In this exercise we work with 8 crystals of three elements, whose density, mean nearest-neighbour distance and maximum zone-centre phonon frequency without LO shift were computed at the r2SCAN level in the unnamed code.

```
crystal         structure  density (g/cm³)  mean nearest-neighbour distance (Å)  max. phonon at Γ, no LO shift (cm⁻¹)
WSiC2              P6_3mc              8.4                                1.931                                785.67
ZrHfO4             P4/mmm              8.5                                2.194                                700.05
Nb2GaC           P6_3/mmc              7.7                                2.345                                632.10
Th2BiN2            I4/mmm              9.9                                2.617                                546.69
TiInO3   cubic perovskite              6.0                                2.101                                533.64
NaLuO2               R-3m              7.3                                2.299                                509.55
AlAuS2           P6_3/mmc              6.2                                2.327                                504.55
GePbAs2             I-42d              6.7                                2.576                                267.58
```

- The density ranges from 6.0 g/cm³ for TiInO3 up to 9.9 g/cm³ for Th2BiN2.
- Maximum zone-centre phonon frequency without LO shift and density tend to move together here, a higher maximum zone-centre phonon frequency without LO shift mostly coming with a higher density.
- Compare WSiC2 with Th2BiN2. With 785.67 cm⁻¹ against 546.69 cm⁻¹, WSiC2 has the higher maximum zone-centre phonon frequency without LO shift, and still its density is lower: 8.4 g/cm³ against 9.9 g/cm³.
- Another exception appears with TiInO3 and GePbAs2: TiInO3 has the higher maximum zone-centre phonon frequency without LO shift (533.64 cm⁻¹ against 267.58 cm⁻¹), yet its density is lower than that of GePbAs2 (6.0 g/cm³ against 6.7 g/cm³).